# The formation energies of crystals of space group Cmm2

Using GPAW 26.7.0 and r2SCAN, I worked out the formation energies of 8 crystals of space group Cmm2. The results are gathered in the table. Unlike the other values, the mean atomic mass comes straight from the chemical formula.

| crystal | mean atomic mass (u) | formation energy (eV/atom) |
|---|---|---|
| Hf2TiNbO8 | 52 | -3.375 |
| WMoO6 | 47 | -2.197 |
| NbVIr2O8 | 55 | -1.880 |
| TaIr2WO8 | 73 | -1.776 |
| Hf2TiNbS8 | 63 | -1.465 |
| TiVW2Se8 | 92 | -0.539 |
| Hf2WMoSi8 | 72 | -0.298 |
| Nb5W3 | 127 | -0.024 |

Nb5W3 has the highest formation energy here (-0.024 eV/atom), while Hf2TiNbO8 sits at the other end with -3.375 eV/atom. Crystals with a higher mean atomic mass mostly turn out to have a higher formation energy as well. Hf2TiNbO8 and WMoO6 break the pattern. With 52 u, Hf2TiNbO8 has the higher mean atomic mass (against 47 u for WMoO6), while its formation energy of -3.375 eV/atom is lower than the -2.197 eV/atom of WMoO6. For TaIr2WO8 and Hf2WMoSi8, the mean atomic masses of 73 u and 72 u are practically the same, while the formation energies of -1.776 eV/atom and -0.298 eV/atom differ clearly.